**Table of formation energy and density of states near the Fermi level for crystals of space group P-4m2**

The table lists the formation energy and density of states near the Fermi level of 15 crystals of space group P-4m2, calculated with PBEsol in GPAW. The formula, not the calculation, gives the mean atomic mass. Whether each of these crystals can be made is not settled by such calculations, and some are known only on paper.

| crystal | mean atomic mass (u) | formation energy (eV/atom) | DOS within 0.2 eV of the Fermi level (states/eV per atom) |
|---|---|---|---|
| Y2Ni2S3O3 | 43.9 | −1.4857 | 0.335 |
| Lu2FeRuSi2 | 93.8 | −0.7317 | 0.726 |
| Sc2MnFeSi2 | 42.8 | −0.6959 | 0.912 |
| TiSnS4 | 49.1 | −0.6604 | 0.101 |
| Ca3Zr3Sn2C2 | 65.5 | −0.4314 | 0.505 |
| Sr3Zr3Sn2C2 | 79.8 | −0.2030 | 0.568 |
| MnFeNi3Pt3 | 109.0 | −0.1731 | 0.788 |
| LuMgAl3In3 | 78.1 | −0.1439 | 0.427 |
| Al2CuAg2Ir | 87.6 | −0.0606 | 0.343 |
| Ni3Cu3Sb2 | 76.3 | −0.0430 | 0.517 |
| Ba3Zr3Sn2C2 | 94.7 | −0.0144 | 0.625 |
| KNa3Al2In2 | 49.0 | 0.0421 | 0.195 |
| CdPbP2 | 95.4 | 0.1070 | 0.097 |
| Al2CuPtRu2 | 85.8 | 0.2853 | 1.142 |
| Pb3C | 158.4 | 0.8650 | 0.492 |

The density of states near the Fermi level ranges from 0.097 states/eV per atom for CdPbP2 to 1.142 states/eV per atom for Al2CuPtRu2. The mean atomic mass shows no clear dependence on the density of states near the Fermi level in these data.

Series with one element going down a group: Ca3Zr3Sn2C2 0.505 states/eV per atom, Sr3Zr3Sn2C2 0.568 states/eV per atom, Ba3Zr3Sn2C2 0.625 states/eV per atom. The density of states near the Fermi level rises throughout. Of the crystals, 3 contain iron. Their mean density of states near the Fermi level is 0.809 states/eV per atom, against 0.446 states/eV per atom for the rest.